Using VASP 6.6.1 and PBE, we calculated the formation energy, density and volume per atom for 12 crystals that contain gallium, and the table shows the results. Mean atomic masses need no calculations of this kind, since the formula fixes them.

```
crystal      structure  formation energy (eV/atom)  mean atomic mass (u)  density (g/cm³)  volume per atom (Å³)
Lu2GaInSe6       P-3m1                      -0.869                   101             5.82                  28.8
Ta2GaFe3      P6_3/mmc                      -0.275                   100            12.18                  13.6
GaCuBTe4           I-4                      -0.013                    93             5.84                  26.6
AlGaBiP           Ima2                      -0.114                    84             5.27                  26.5
AlGa4Sb2As3         Cm                      -0.273                    77             4.93                  26.1
GaAs          wurtzite                      -0.336                    72             5.06                  23.7
Ga3In3As2N4       P3m1                       0.014                    63             5.95                  17.7
AlGa6As5N2          Cm                      -0.243                    61             5.13                  19.6
AlGa2N3         P6_3mc                      -0.774                    35             5.07                  11.4
YAl3Ga2N6         Pmm2                      -0.736                    33             5.38                  10.1
MgGa2SiO6        P-6m2                      -1.983                    29             4.58                  10.4
ScGaF6             R-3                      -3.282                    29             3.23                  14.7
```

No crystal in the table exceeds the volume per atom of Lu2GaInSe6, at 28.8 Å³, and none falls below that of YAl3Ga2N6, at 10.1 Å³. The mean atomic mass generally follows the volume per atom. Crystals with a larger volume per atom mostly show a higher mean atomic mass, even if not all of them do. Compare GaAs with Ta2GaFe3. GaAs has a larger volume per atom, 23.7 Å³ against 13.6 Å³, and still its mean atomic mass, at 72 u, is lower than that of Ta2GaFe3, at 100 u. The comparison of ScGaF6 with AlGa2N3 also goes against the trend. The volume per atom of ScGaF6 is larger (14.7 Å³ versus 11.4 Å³), while its mean atomic mass (29 u) is lower than that of AlGa2N3 (35 u). The 4 crystals that contain nitrogen have a mean volume per atom of 14.7 Å³, compared with 21.3 Å³ for the rest.